# Calculated density and mean nearest-neighbour distance of crystals that contain oxygen

Below are the density and mean nearest-neighbour distance of 9 crystals that contain oxygen. They come from CHGNet 0.3.0 calculations in the chgnet package. Unlike the other columns, the mean atomic mass needs no calculation. The formula gives it.

| crystal | structure | density (g/cm³) | mean atomic mass (u) | mean nearest-neighbour distance (Å) |
|---|---|---|---|---|
| La2CuO4 | I4/mmm | 6.60 | 58 | 2.22 |
| LaTi2BiO6 | R32 | 7.19 | 54 | 2.10 |
| Na2MnO3 | C2/m | 3.77 | 25 | 2.07 |
| HfMoO5 | Pm | 5.94 | 51 | 1.91 |
| GaCuO2 | R-3m | 6.03 | 41 | 1.90 |
| TaAlO4 | P-42_1m | 6.86 | 45 | 1.90 |
| VMoO5 | Amm2 | 4.09 | 32 | 1.88 |
| SiO2 | rutile | 4.14 | 20 | 1.78 |
| SiO2 | P3_121 | 2.41 | 20 | 1.62 |

Crystals with a larger mean nearest-neighbour distance tend to have a higher mean atomic mass. An exception is Na2MnO3. Its mean nearest-neighbour distance of 2.07 Å is larger than the 1.90 Å of TaAlO4. Its mean atomic mass of 25 u is lower than the 45 u of TaAlO4. The largest mean nearest-neighbour distance in the table belongs to La2CuO4 (2.22 Å). The smallest mean nearest-neighbour distance belongs to SiO2 (P3_121) (1.62 Å).